Crystals of space group Fm-3m that contain oxygen and their computed lattice parameters a

Here we have 10 crystals of space group Fm-3m that contain oxygen. Their lattice parameters a were computed with CHGNet 0.3.0, using the chgnet package. Unlike the other columns, the mean atomic mass needs no calculation, since the formula fixes it.

```
crystal    mean atomic mass (u)  a (Å)
La2CoSnO6                 55.15  8.057
Ba2YBiO6                  66.85  8.724
Sr2VAlO6                  34.92  7.683
Sr2CrReO6                 50.94  7.921
Ba2ZrTiO6                 50.97  8.283
MgGe2TeO6                 39.32  7.821
Ba2SnPbO6                 69.66  8.562
TiSnPb2O6                 67.70  8.100
Sr2CaMoO6                 40.73  8.354
MgCd2TeO6                 47.27  7.869
```

If you compare crystals two at a time, the one with the higher mean atomic mass mostly also has the larger lattice parameter a. Look at La2CoSnO6 and Sr2CaMoO6 to see that the rule is not strict: La2CoSnO6 has a higher mean atomic mass (55.15 u against 40.73 u), but a smaller lattice parameter a (8.057 Å against 8.354 Å).